Minimum direct gap, electron affinity and ionisation energy across films that contain tellurium

Below are calculated minimum direct gap, electron affinity and ionisation energy for 14 films that contain tellurium. Method: SCAN, program: VASP. All structures come from an earlier relaxation with PBEsol.

| crystal | crystal structure | film | minimum direct gap (eV) | electron affinity (eV) | ionisation energy (eV) |
|---|---|---|---|---|---|
| Zn2Te3O8(001) | C2/c | 17.3 Å | 3.649 | 2.478 | 6.127 |
| MgZn2Te3(11-20) | P3m1 | 8.7 Å | 2.421 | 3.202 | 5.623 |
| CdTe(11-20) | wurtzite | 6.9 Å | 2.128 | 3.521 | 5.650 |
| ZnTe(110) | zinc blende | 10.7 Å | 2.070 | 3.288 | 5.317 |
| Zn5Te2S3(110) | – | 10 Å, Te at the surface | 1.670 | 3.201 | 4.711 |
| Bi3SbTe3Se3(010) | Cm | 4.2 Å | 1.537 | 3.581 | 5.088 |
| Sn2TeS(11-20) | R-3m | 4.3 Å | 1.520 | 3.616 | 4.952 |
| NaSbTeSe(11-20) | R3m | 8.4 Å | 1.328 | 3.483 | 4.622 |
| Ga2Cu2Te3Se(110) | – | 8 Å, Se at the surface | 1.170 | 3.976 | 5.027 |
| SnPbTeS(11-20) | R3m | 8.6 Å | 1.099 | 3.646 | 4.648 |
| PbTe(001) | rock salt | 19.3 Å | 1.071 | 3.608 | 4.679 |
| GeSn2Te2Se(11-20) | P3m1 | 4.3 Å | 0.997 | 3.838 | 4.711 |
| Ge3TeSeS(010) | Cm | 7.9 Å | 0.925 | 4.119 | 4.987 |
| SnPbTeSe(11-20) | R3m | 6.6 Å | 0.630 | 4.096 | 4.537 |

Crystals with a larger minimum direct gap mostly have a smaller electron affinity, though not in every case. Compare CdTe(11-20) and Zn5Te2S3(110): CdTe(11-20) has a minimum direct gap of 2.128 eV and Zn5Te2S3(110) one of 1.670 eV, so CdTe(11-20) has the larger minimum direct gap. Its electron affinity is larger, though: 3.521 eV for CdTe(11-20), 3.201 eV for Zn5Te2S3(110). Averaged over the 4 crystals that contain zinc, the electron affinity is 3.042 eV. For the rest it is 3.748 eV.